Density of states near the Fermi level, work function and mean nearest-neighbour distance for a set of films with (100) faces that contain silicon

Using VASP with PBE, the density of states near the Fermi level, work function and mean nearest-neighbour distance were calculated for 7 films with (100) faces that contain silicon, and the table below gives the values.

\begin{tabular}{lrrrrr}
\hline
crystal & crystal structure & film & DOS within 0.2 eV of the Fermi level (states/eV per atom) & work function (eV) & mean nearest-neighbour distance (Å) \\
\hline
TaReSi4(100) & C2/m & 7.9 Å & 0.57 & 4.910 & 2.536 \\
CoNiRuSi6(100) & Imm2 & 7.6 Å & 0.50 & 4.844 & 2.330 \\
NiSi(100) & – & 8 Å, Si at the surface & 0.56 & 4.837 & 2.284 \\
ZrCuSiAs(100) & P4/nmm & 3.7 Å & 0.56 & 4.679 & 2.487 \\
Zr2TiNiSi4(100) & – & 8 Å, Ni at the surface & 0.55 & 4.061 & 2.469 \\
BaSr2Si3(100) & – & 8 Å, Sr at the surface & 0.76 & 3.374 & 2.885 \\
ZrSi(100) & Pnma & 7.0 Å & 0.57 & 2.731 & 2.568 \\
\hline
\end{tabular}

In most cases, a crystal with a larger mean nearest-neighbour distance also has a higher density of states near the Fermi level. An exception to the tendency is found in Zr2TiNiSi4(100) and NiSi(100), where the mean nearest-neighbour distance is larger for Zr2TiNiSi4(100) (2.469 Å versus 2.284 Å) while the density of states near the Fermi level of Zr2TiNiSi4(100) is lower (0.55 states/eV per atom versus 0.56 states/eV per atom). Of all the entries, BaSr2Si3(100) reaches the highest density of states near the Fermi level and CoNiRuSi6(100) the lowest density of states near the Fermi level, at 0.76 states/eV per atom and 0.50 states/eV per atom respectively.